The band gap and mean nearest-neighbour distance of films that contain magnesium

For 18 films that contain magnesium, the table gives the band gap and mean nearest-neighbour distance. The values come from calculations with PBE, carried out in VASP.

\begin{tabular}{lrrrr}
\hline
crystal & crystal structure & film & band gap (eV) & mean nearest-neighbour distance (Å) \\
\hline
MgF2(101) & rutile & 7.7 Å & 5.89 & 1.966 \\
Mg2In3Cd3(111) & – & 10 Å, In at the surface & 0.00 & 3.120 \\
Mg2Sn2As3P(11-20) & – & 9 Å, P at the surface & 0.62 & 2.552 \\
Mg2ZnPd(110) & Heusler & 11.4 Å & 0.00 & 2.743 \\
Mg4SiPb(110) & – & 10 Å, Si at the surface & 0.00 & 2.793 \\
MgCuSn(110) & half-Heusler & 6.6 Å & 0.00 & 2.667 \\
MgAl2N2(11-20) & R-3m & 6.1 Å & 0.88 & 1.909 \\
Mg2CuAgAs2(001) & P-4m2 & 13.3 Å & 0.00 & 2.726 \\
Mg4CdSe5(11-20) & R3m & 6.4 Å & 2.30 & 2.549 \\
MgAg3(111) & Cu3Au type & 7.2 Å & 0.00 & 2.935 \\
Mg4ZnPd(100) & C2/m & 10.0 Å & 0.00 & 2.775 \\
MgZn3SeS3(11-20) & R3m & 5.9 Å & 2.56 & 2.331 \\
Mg2Zn(001) & C2/c & 5.0 Å & 0.00 & 2.938 \\
MgScGaO4(11-20) & R3m & 8.3 Å & 3.04 & 1.956 \\
LiMg2(10-10) & R32 & 9.5 Å & 0.00 & 3.051 \\
MgZn2CdTe4(010) & Cm & 4.5 Å & 2.30 & 2.645 \\
MgZr2TiBi2(100) & Immm & 8.3 Å & 0.00 & 2.977 \\
MgTe(10-10) & wurtzite & 12.0 Å & 2.41 & 2.762 \\
\hline
\end{tabular}

On the whole, the crystals with the larger band gap are those with the smaller mean nearest-neighbour distance. MgTe(10-10) and Mg2Sn2As3P(11-20) form an exception. The band gap of MgTe(10-10) (2.41 eV) is larger than that of Mg2Sn2As3P(11-20) (0.62 eV). Even so, the mean nearest-neighbour distance of MgTe(10-10) (2.762 Å) is larger than that of Mg2Sn2As3P(11-20) (2.552 Å). A further exception appears when MgZn3SeS3(11-20) is compared with MgAl2N2(11-20). Here MgZn3SeS3(11-20) shows the larger band gap (2.56 eV against 0.88 eV). Yet its mean nearest-neighbour distance of 2.331 Å is larger than the 1.909 Å found for MgAl2N2(11-20). Of all crystals in the table, Mg2In3Cd3(111) has the largest mean nearest-neighbour distance, at 3.120 Å. The smallest mean nearest-neighbour distance belongs to MgAl2N2(11-20), at 1.909 Å.